Electron affinity, band gap and ionisation energy in a set of single layers

The table below lists the electron affinity, band gap and ionisation energy of 15 single layers, and every value in it was calculated with HSE06 in VASP. Before these calculations, the crystal structures had already been relaxed with a different method, PBE.

```
crystal      electron affinity (eV)  band gap (eV)  ionisation energy (eV)
GaN                           2.648          3.442                    6.09
ZnCdBr4                       3.466          4.528                    7.99
As                            3.630          1.375                    5.00
Ga3TeS2                       3.667          2.530                    6.20
HfBrN                         3.700          3.194                    6.89
ZnSnI4                        3.701          2.372                    6.07
PbI2                          3.786          3.275                    7.06
Mo3Se4S2                      3.915          1.983                    5.90
In4Te2SeS                     4.149          1.960                    6.11
BiSb3Te4Se2                   4.371          1.048                    5.42
Bi4Te3O3                      4.604          1.021                    5.63
GeBiSbSe4                     4.676          1.222                    5.90
Hf3TeS5                       4.729          0.801                    5.53
Hf2TiSe2S4                    5.136          1.155                    6.29
TiSeS                         5.464          1.136                    6.60
```

The electron affinity and the band gap generally move in opposite directions here: where the electron affinity is larger, the band gap is usually smaller. Not every pair follows the trend, however. PbI2 has a larger electron affinity than As, with 3.786 eV compared with 3.630 eV, but its band gap of 3.275 eV is larger than the 1.375 eV of As. We see the same kind of exception when we compare Hf2TiSe2S4 with Bi4Te3O3. The electron affinity of Hf2TiSe2S4 is larger, 5.136 eV rather than 4.604 eV, but its band gap is larger, with 1.155 eV for Hf2TiSe2S4 and 1.021 eV for Bi4Te3O3. If we sort the table by band gap, ZnCdBr4 comes out on top with 4.528 eV, and Hf3TeS5 sits at the bottom with 0.801 eV. As and HfBrN are close in electron affinity, at 3.630 eV and 3.700 eV, but they differ clearly in band gap, which is 1.375 eV for As and 3.194 eV for HfBrN. Averaged over the 3 crystals that contain bismuth, the band gap is 1.097 eV. For all the other crystals, the average is 2.313 eV.